### Crystals of space group Pm: calculated Poisson's ratio and longitudinal speed of sound

For 8 crystals of space group Pm we calculated the Poisson's ratio and longitudinal speed of sound with PET-OMAD-S, using UPET 0.3.1, and the results are collected in the table below. The column of mean atomic masses is derived from the formulas, not from the calculations.

| crystal | Poisson's ratio | mean atomic mass (u) | longitudinal speed of sound (km/s) |
|---|---|---|---|
| HfSi7C8 | 0.25 | 29.45 | 8.965 |
| PdPtSiGe | 0.34 | 100.55 | 4.641 |
| NbZn2BiN4 | 0.32 | 61.08 | 5.115 |
| ZrHfTi2Si2Ge2 | 0.25 | 70.86 | 5.799 |
| ZrTi2NbSi8 | 0.22 | 42.05 | 7.406 |
| Cd4TeSeS2 | 0.37 | 90.04 | 3.642 |
| HfSiGeN4 | 0.36 | 47.89 | 6.482 |
| Li2YSbTeSe3 | 0.27 | 73.63 | 3.594 |

HfSi7C8 stands out with the highest longitudinal speed of sound, 8.965 km/s, whereas the lowest value, 3.594 km/s, is found for Li2YSbTeSe3. The mean atomic mass tends to run against the longitudinal speed of sound, being lower for most crystals whose longitudinal speed of sound is higher. PdPtSiGe and Li2YSbTeSe3 run against this tendency. Although the longitudinal speed of sound of PdPtSiGe is higher, 4.641 km/s as against 3.594 km/s, its mean atomic mass (100.55 u) is higher than that of Li2YSbTeSe3 (73.63 u). Averaged over the 5 crystals that contain silicon, the longitudinal speed of sound is 6.659 km/s, whereas the remaining crystals average 4.117 km/s.

Some of these crystals exist only on paper, and calculations like these do not show which of them can be made.